Recorded below are the maximum atomic spin moment and defect formation energy of 9 point defects in crystals that contain vanadium. Every value was calculated with PBE using Quantum ESPRESSO 7.5.

```
crystal,crystal structure,defect,max. spin moment of an atom (μB),defect formation energy (eV)
VInSi2O8,I-4m2,"V-on-Si antisite (site 1 of 2), cell of 36 atoms",0.3,0.1
VNi3,I4/mmm,"Ni-on-V antisite, cell of 36 atoms",0.3,0.2
TiVO4,Cmmm,"Ti-on-V antisite, +1% biaxial strain in the (001) plane, cell of 24 atoms",0.9,-2.1
HfVO4,Cmmm,"Hf-on-V antisite, cell of 24 atoms",1.0,-3.6
V2O3,R-3c,"V interstitial, cell of 41 atoms",1.1,0.8
VPt3,Cu3Au type,"V vacancy, cell of 31 atoms",1.5,-0.3
MgVPBr,P4/mmm,"P vacancy, cell of 31 atoms",2.4,1.8
LuVFeO4,R3m,"O vacancy (next to 3 Lu and 1 V), cell of 27 atoms",3.3,6.2
V2Mn2O7,C2/m,"O vacancy (2-fold site), cell of 32 atoms",3.8,4.0
```

On the whole, the defect formation energy is higher where the maximum atomic spin moment is larger. A departure from this is found for the Hf-on-V antisite in HfVO4 and the V-on-Si antisite in VInSi2O8. Although the maximum atomic spin moment of the Hf-on-V antisite in HfVO4 is larger (1.0 μB versus 0.3 μB), its defect formation energy is lower (−3.6 eV versus 0.1 eV). The same holds for the V vacancy in VPt3 relative to the Ni-on-V antisite in VNi3. Its maximum atomic spin moment is larger (1.5 μB against 0.3 μB), while its defect formation energy is lower (−0.3 eV against 0.2 eV). The defects are treated as neutral, and the pure elements serve as the reference for the atoms exchanged.